**Crystals that contain oxygen: computed maximum atomic spin moment, band gap on the k-point mesh and formation energy**

For 7 crystals that contain oxygen, the maximum atomic spin moment, band gap on the k-point mesh and formation energy were computed with PBE+U in VASP. The table shows them. Gaps under 0.1 eV are given as zero. The mean atomic mass column comes from the formula, not from the calculations.

```
crystal      structure  max. spin moment of an atom (μB)  gap on the k-point mesh (eV)  formation energy (eV/atom)  mean atomic mass (u)
Nb2VO7              Cm                               1.1                           0.9                       -2.86                 34.87
Ca2V2CrO8         C2/m                               2.9                           0.5                       -2.78                 27.85
Rb2CoC2O6         Fdd2                               2.7                           2.5                       -1.91                 31.81
Cr9CuAg2O16      P-4m2                               3.1                           0.0                       -1.93                 35.83
Rb2V2O5F2         C2/c                               0.0                           3.2                       -2.60                 35.53
MgV2CoO7            C2                               2.7                           2.1                       -2.35                 27.01
Mn3Ag2SnO8      Cmc2_1                               4.0                           0.2                       -1.54                 44.80
```

On the whole, the maximum atomic spin moment is smaller where the band gap on the k-point mesh is larger. Compare Rb2CoC2O6 with Nb2VO7: band gap on the k-point mesh 2.5 eV against 0.9 eV, maximum atomic spin moment 2.7 μB against 1.1 μB. The band gap on the k-point mesh of Rb2CoC2O6 is larger, and still its maximum atomic spin moment is larger. These results say nothing about whether every crystal here can be made, and some exist only on paper.